### Summary of gap between filled and empty levels and defect formation energy for point defects in crystals that contain molybdenum

Listed below are 14 point defects in crystals that contain molybdenum together with their gap between filled and empty levels and defect formation energy. Each value comes from a calculation with rVV10 in VASP.

| crystal | crystal structure | defect | gap between filled and empty levels (eV) | defect formation energy (eV) |
|---|---|---|---|---|
| WMo3S8 | P-6m2 | W-on-Mo antisite (site 1 of 2), cell of 48 atoms | 0.82 | 0.2 |
| W3MoTeSe7 | Cm | Se vacancy (site 3 of 7), cell of 23 atoms | 0.50 | 3.0 |
| WMo3Te4Se4 | Imm2 | Se vacancy (next to 1 Mo and 2 W), cell of 23 atoms | 0.46 | 2.9 |
| W3MoSe8 | Imm2 | Se vacancy (site 4 of 4), cell of 23 atoms | 0.33 | 2.8 |
| W2MoS6 | Cm | W-on-S antisite (site 2 of 6), cell of 36 atoms | 0.24 | 6.0 |
| Mo2Te3S | P3m1 | Te vacancy (site 2 of 3), cell of 23 atoms | 0.14 | 2.3 |
| W3MoS8 | P-6m2 | W vacancy (site 1 of 2), cell of 35 atoms | 0.13 | 5.2 |
| WMoTe3S | P3m1 | S vacancy, cell of 23 atoms | 0.12 | 3.8 |
| Mo4Te5Se3 | Cm | Te vacancy (site 3 of 5), cell of 23 atoms | 0.12 | 2.5 |
| W2Mo2Se5S3 | P3m1 | Se vacancy (site 1 of 5), cell of 35 atoms | 0.02 | 2.6 |
| WMoTeSe3 | Cm | Mo vacancy (next to 4 Se and 2 Te), cell of 23 atoms | 0.00 | 3.6 |
| MoTeS | Cm | H interstitial, cell of 28 atoms | 0.00 | 1.2 |
| WMoTe2S2 | P-6m2 | Te-on-W antisite, cell of 24 atoms | 0.00 | 4.5 |
| WMoTe4 | P-6m2 | Mo interstitial, cell of 25 atoms | 0.00 | 2.8 |

In this table, the gap between filled and empty levels and the defect formation energy show no clear relation to each other.